Effective electron mass and minimum direct gap in crystals that contain antimony

Here we compare effective electron mass and minimum direct gap for 13 crystals that contain antimony. The values come from calculations with AM05, run in SIESTA.

| crystal | structure | electron mass (mₑ) | minimum direct gap (eV) |
|---|---|---|---|
| AlGa3SbAs3 | Cm | 0.04 | 0.354 |
| Al2GaInSb4 | P-4m2 | 0.04 | 0.498 |
| Al3Sb2As | I-4m2 | 0.12 | 0.966 |
| AlSb | wurtzite | 0.15 | 1.059 |
| Al5InSb6 | P31m | 0.15 | 0.914 |
| Mg4SbNCl2 | I-4m2 | 0.17 | 0.629 |
| CdSb2O6 | P-31m | 0.20 | 1.330 |
| K2TaSbO6 | Fm-3m | 0.34 | 1.950 |
| PbSb2O6 | P-31m | 0.41 | 2.242 |
| KSbS2 | C2/c | 0.51 | 1.647 |
| AgSbO2 | C2/m | 0.61 | 1.678 |
| Na3SbS4 | I-43m | 0.80 | 1.692 |
| NaSbF6 | Fm-3m | 1.01 | 4.441 |

The largest minimum direct gap belongs to NaSbF6 (4.441 eV). The smallest minimum direct gap belongs to AlGa3SbAs3 (0.354 eV). As a rule, a larger effective electron mass goes with a larger minimum direct gap. Some crystals may not follow it. One exception is Mg4SbNCl2 compared with Al3Sb2As. The effective electron mass of Mg4SbNCl2 is larger (0.17 mₑ against 0.12 mₑ). Its minimum direct gap, 0.629 eV, is still smaller than the 0.966 eV of Al3Sb2As. The 5 crystals that contain aluminium have a mean minimum direct gap of 0.758 eV. The others average 1.951 eV.